For 20 crystals that contain oxygen we have calculated the density, band gap and volume per atom with LDA, using CP2K, and the results are collected in the following table.

| crystal | density (g/cm³) | band gap (eV) | volume per atom (Å³) |
|---|---|---|---|
| LaIO (P4/nmm) | 6.227 | 3.56 | 25.050 |
| YIO (P4/nmm) | 5.763 | 3.29 | 22.264 |
| Ge2SbPO (Cm) | 4.957 | 0.00 | 21.035 |
| RbKGe2O3 (R-3m) | 4.067 | 1.10 | 18.536 |
| CdBiClO2 (P2_1/m) | 7.121 | 2.87 | 18.134 |
| CuBiSeO (P4/nmm) | 9.100 | 0.17 | 16.765 |
| CrBrO (Pmmn) | 4.975 | 0.19 | 16.454 |
| Cd2SnO4 (Imma) | 7.069 | 0.15 | 13.677 |
| BrN2O (R-3m) | 3.799 | 0.00 | 13.542 |
| ZnCdO2 (R3m) | 6.453 | 0.00 | 13.496 |
| ZrO2 (CdI2 type) | 5.066 | 3.84 | 13.463 |
| In2CdSnO6 (P-6m2) | 6.885 | 0.00 | 13.427 |
| BiFeO3 (P4mm) | 8.270 | 0.38 | 12.562 |
| Al4O3 (P2_1/m) | 3.105 | 0.00 | 11.911 |
| CaTiO3 (R-3) | 3.878 | 3.72 | 11.641 |
| AlInCu2Sn2O8 (C2/m) | 6.511 | 0.00 | 11.555 |
| Mg2ZnHgO4 (P4/mmm) | 7.158 | 0.00 | 10.978 |
| MnCd2O4 (I4/mmm) | 7.429 | 0.00 | 10.976 |
| ZrTiO4 (P2_1/m) | 5.424 | 2.89 | 10.363 |
| SiPbO3 (cubic perovskite) | 9.511 | 1.80 | 9.891 |

Compare CdBiClO2 with ZrTiO4: their band gap is almost the same, 2.87 eV against 2.89 eV, while their volume per atom stands well apart, 18.134 Å³ against 10.363 Å³. In this table, the band gap and the volume per atom show no clear relation to each other.